# Computed elastic constant C13, transverse speed of sound and elastic constant C44 across crystals that contain hafnium

This section collects elastic constant C13, transverse speed of sound and elastic constant C44 for 11 crystals that contain hafnium. The values are results of PET-OMat-S calculations carried out with UPET.

```
crystal            C13 (GPa)  transverse speed of sound (km/s)  C44 (GPa)
HfPdTe4 (P-3m1)           12                             1.300       7.99
MgHfSe3 (R-3)             40                             2.049      23.82
Hf6Ga2Re (P-62m)         101                             1.754      69.39
Li2HfMoO6 (R3)            78                             3.516      76.49
HfAlPd6 (P4/mmm)         138                             2.437      92.65
HfSe (NiAs type)          81                             2.890     128.34
ZrHf2CN2 (I4mm)          113                             3.726     132.60
HfTiC2 (P4/mmm)          110                             4.198     145.58
HfTa2N3 (P-6m2)          236                             3.133     158.24
Hf2TiNb2N5 (R3m)         211                             3.484     173.20
ZrHf2Ge2O10 (R3m)        201                             2.954     178.71
```

The elastic constant C44 and the elastic constant C13 tend to rise together: a higher elastic constant C44 usually comes with a higher elastic constant C13. Not every pair follows the rule. For HfTiC2 the elastic constant C44 is 145.58 GPa and for HfAlPd6 it is 92.65 GPa, yet the elastic constant C13 of HfTiC2 (110 GPa) is lower than that of HfAlPd6 (138 GPa). The elastic constant C13 ranges from 12 GPa for HfPdTe4 to 236 GPa for HfTa2N3. Averaged over the 3 crystals that contain nitrogen, the elastic constant C13 is 187 GPa. For the remaining crystals the average is 95 GPa.